## Density of states near the Fermi level and Fermi velocity computed for a set of crystals of two elements

We ran LDA calculations in VASP on 15 crystals of two elements and collected their density of states near the Fermi level and Fermi velocity in the table below. The crystal structures were relaxed beforehand with PBEsol, not with the method used for these values. The mean atomic mass is not a calculated result. It follows directly from the formula.

```
crystal   structure  mean atomic mass (u)  DOS within 0.2 eV of the Fermi level (states/eV per atom)  mean Fermi velocity (×10⁵ m/s)
Cu2Ag          Immm                 78.32                                                        0.3                            10.8
TiGa3        I4/mmm                 64.26                                                        0.4                             5.4
TiN       rock salt                 30.94                                                        0.4                             7.2
Zr2C           R-3m                 64.82                                                        0.5                             3.9
SrAl2        P6/mmm                 47.19                                                        0.5                             6.3
Na3In        I4/mmm                 45.95                                                        0.5                             5.8
MnTe      NiAs type                 91.27                                                        0.7                             2.4
RuGe2      fluorite                 82.11                                                        0.8                             4.6
FeB            Cmcm                 33.33                                                        0.9                             2.3
Co3Ag         P-6m2                 71.17                                                        1.0                             2.9
ZrCu           R-3m                 77.39                                                        1.0                             4.0
TiAu           Pmma                122.42                                                        1.2                             2.8
AgRu           R-3m                104.47                                                        1.3                             3.8
Sc3Al    Cu3Au type                 40.46                                                        1.4                             2.3
CuIr2      fluorite                149.33                                                        1.4                             3.6
```

Crystals with a higher density of states near the Fermi level tend to have a lower Fermi velocity, though this is a tendency and not a strict rule. An exception to watch for is CuIr2. Its density of states near the Fermi level of 1.4 states/eV per atom is above the 0.9 states/eV per atom of FeB, and still its Fermi velocity (3.6 ×10⁵ m/s) is higher than that of FeB (2.3 ×10⁵ m/s).